## Crystals that contain iridium, longitudinal speed of sound, maximum zone-centre phonon frequency without LO shift, density and transverse speed of sound

Below are 9 crystals that contain iridium with their longitudinal speed of sound, maximum zone-centre phonon frequency without LO shift, density and transverse speed of sound. All values were calculated in MACE at the MACE-MPA-0 level.

```
crystal,longitudinal speed of sound (km/s),"max. phonon at Γ, no LO shift (cm⁻¹)",density (g/cm³),transverse speed of sound (km/s)
Ca2LaIrO6 (R-3),5.6,639,5.9,2.8
V7Ir (I4/mmm),6.0,256,8.4,2.8
IrSnO4 (I4_1md),5.8,687,8.7,2.9
Hf2TaIrO8 (Cmm2),5.8,733,9.7,2.9
Ga3In5Ir4 (P-43m),3.3,182,10.5,1.0
Hf4CoIr3Sb4 (P-43m),4.5,224,12.4,2.4
ThZnIr (P-62m),3.6,156,13.2,1.7
Co5IrW2 (Amm2),5.8,264,14.5,3.2
NbPtIrW (Pmm2),5.2,191,17.6,2.7
```

V7Ir has the highest longitudinal speed of sound, at 6.0 km/s. Ga3In5Ir4 has the lowest, at 3.3 km/s. On the whole, crystals with a higher transverse speed of sound also have a higher longitudinal speed of sound, though not without exception.

Against the trend, IrSnO4 has a longitudinal speed of sound of 5.8 km/s, lower than the 6.0 km/s of V7Ir, even though its transverse speed of sound of 2.9 km/s is higher than the 2.8 km/s of V7Ir. Mean longitudinal speed of sound: 5.7 km/s for the 3 crystals that contain oxygen, 4.7 km/s for the rest.